Listed here are 9 crystals of space group Pm-3m with their Poisson's ratio and volume per atom. All values were calculated with PBEsol in GPAW.

| crystal | Poisson's ratio | volume per atom (Å³) |
|---|---|---|
| Ca3PbO | 0.1726 | 22.2 |
| Sr3BiN | 0.1748 | 27.8 |
| Ti3TaC4 | 0.2094 | 10.2 |
| Ti3VC4 | 0.2136 | 9.6 |
| Sr4SeS3 | 0.2356 | 27.5 |
| Sc4As3P | 0.2428 | 19.4 |
| HfRh3B | 0.3016 | 13.6 |
| Cd3PbS4 | 0.3062 | 21.0 |
| Bi | 0.3511 | 33.5 |

Sorting the entries by Poisson's ratio gives no recognizable pattern in the volume per atom. At 33.5 Å³, the volume per atom of Bi is the largest in the table, while Ti3VC4 has the smallest, 9.6 Å³.